Density of states near the Fermi level, change in volume per atom and distance to the site's neighbours of point defects in crystals that contain boron

We consider 8 point defects in crystals that contain boron. Their density of states near the Fermi level, change in volume per atom and distance to the site's neighbours were calculated with Quantum ESPRESSO 7.5 at the PBEsol level and are listed below.

| crystal | crystal structure | defect | DOS within 0.4 eV of the Fermi level (states/eV per atom) | change in volume (%) | mean distance to neighbours (Å) |
|---|---|---|---|---|---|
| YB6 | Pm-3m | La-doped, cell of 28 atoms | 0.121 | 1.06 | 3.01 |
| LaB6 | Pm-3m | Zr-doped, cell of 28 atoms | 0.142 | -0.81 | 3.08 |
| HfTiBN | R3m | 25% C | 0.277 | 0.80 | 2.22 |
| YB2 | P6/mmm | Sc-doped, cell of 24 atoms | 0.337 | -2.00 | 2.63 |
| TaB2 | P6/mmm | Pb-doped, cell of 24 atoms | 0.349 | 5.54 | 2.56 |
| VB2 | P6/mmm | O-doped, cell of 24 atoms | 0.405 | 2.37 | 1.68 |
| CoNiB2 | C2/m | Cu-doped, cell of 24 atoms | 0.420 | 0.69 | 2.18 |
| W2B | I4/mcm | 25% C | 0.556 | -0.94 | 2.36 |

Of the crystals listed, W2B with 25% C has the highest density of states near the Fermi level, 0.556 states/eV per atom, and La-doped YB6 the lowest, 0.121 states/eV per atom. As the density of states near the Fermi level increases, the distance to the site's neighbours mostly decreases. Not every pair follows this pattern. For Pb-doped TaB2 the density of states near the Fermi level is 0.349 states/eV per atom and for HfTiBN with 25% C it is 0.277 states/eV per atom, so Pb-doped TaB2 has the higher density of states near the Fermi level, yet the distance to the site's neighbours of Pb-doped TaB2, 2.56 Å, is larger than the 2.22 Å of HfTiBN with 25% C.